Computed maximum zone-centre phonon frequency without LO shift, Poisson's ratio, mean nearest-neighbour distance and shear modulus of selected crystals that contain sulfur

We computed the maximum zone-centre phonon frequency without LO shift, Poisson's ratio, mean nearest-neighbour distance and shear modulus of 8 crystals that contain sulfur with PET-OMat-S in UPET. The values are listed below.

| crystal | max. phonon at Γ, no LO shift (cm⁻¹) | Poisson's ratio | mean nearest-neighbour distance (Å) | shear modulus (GPa) |
|---|---|---|---|---|
| Hg3Te2S (P3m1) | 220.8 | 0.34 | 2.738 | 13.0 |
| CdHgS2 (P3m1) | 274.0 | 0.36 | 2.580 | 16.4 |
| Ti6FeTeS (P-6) | 300.2 | 0.31 | 2.508 | 54.0 |
| PtSnS4 (P-4m2) | 341.6 | 0.24 | 2.464 | 27.9 |
| MgZnCd2S4 (Cm) | 331.5 | 0.34 | 2.440 | 20.8 |
| LiInS2 (R3m) | 389.4 | 0.30 | 2.427 | 15.2 |
| Nb2Pd3S8 (Pbam) | 378.3 | 0.23 | 2.372 | 16.2 |
| ZnBeS2 (P-4m2) | 551.1 | 0.26 | 2.194 | 45.5 |

At the two ends of the range in maximum zone-centre phonon frequency without LO shift are ZnBeS2, with 551.1 cm⁻¹, and Hg3Te2S, with 220.8 cm⁻¹. In most cases, a larger mean nearest-neighbour distance goes together with a lower maximum zone-centre phonon frequency without LO shift. The trend does not hold for PtSnS4 and MgZnCd2S4. Although PtSnS4 has the larger mean nearest-neighbour distance of the two (2.464 Å against 2.440 Å), its maximum zone-centre phonon frequency without LO shift is higher than that of MgZnCd2S4 (341.6 cm⁻¹ against 331.5 cm⁻¹).